Calculation record: defect formation energy and maximum shift of a host atom of point defects in crystals that contain gallium

Calculations with PET-OMAD-S in UPET gave the defect formation energy and maximum shift of a host atom of 16 point defects in crystals that contain gallium, which the table reports.

```
crystal     crystal structure                                                                 defect  defect formation energy (eV)  max. shift of a host atom (Å)
Nb6AlGa                  Pm-3                                           Al vacancy, cell of 31 atoms                          3.35                          0.019
Li3Ga2                   R-3m                                       C interstitial, cell of 36 atoms                          2.64                          0.442
AlGa2As3                 Imm2                                      Ga interstitial, cell of 31 atoms                          2.06                          0.179
BaZnGaPt                  R3m                                           Ba vacancy, cell of 31 atoms                          2.04                          0.726
HfTiGa4                 I-4m2                                           Ti vacancy, cell of 23 atoms                          1.97                          0.113
Al2Ga4P5N                  C2                                      Al interstitial, cell of 37 atoms                          1.89                          0.208
Al2GaN3                  C222                                       H interstitial, cell of 25 atoms                          1.72                          0.151
GaInAs2                 P-4m2                                      Ga interstitial, cell of 33 atoms                          1.70                          0.104
LiGa2Ir                I4/mmm  Ir vacancy, +1.5% biaxial strain in the (001) plane, cell of 31 atoms                          1.64                          0.059
Ga2SbAs                   R3m                                      Ga interstitial, cell of 29 atoms                          1.54                          0.109
AlGa7Au4                 Amm2                     Ga-on-Au antisite (next to 8 Ga), cell of 24 atoms                          0.81                          0.025
Ba7Ga4As9                Pmmn                                      Ba interstitial, cell of 41 atoms                          0.75                          0.934
ZrZn2Ga                P4/mmm                                    Zn-on-Ga antisite, cell of 32 atoms                          0.65                          0.035
ZrAl2Ga                I4/mmm                                    Ga-on-Al antisite, cell of 36 atoms                         −0.09                          0.034
Al3GaAs2P2                 Cm             P-on-As antisite (next to 2 Al and 2 Ga), cell of 32 atoms                         −0.21                          0.072
GaIn3O6                    R3                      Ga-on-In antisite (site 2 of 3), cell of 40 atoms                         −0.51                          0.163
```

In the table, the defect formation energy of the Al vacancy in Nb6AlGa (3.35 eV) is the highest, and that of the Ga-on-In antisite in GaIn3O6 (−0.51 eV) the lowest. In this set, the defect formation energy does not follow the maximum shift of a host atom in any clear way.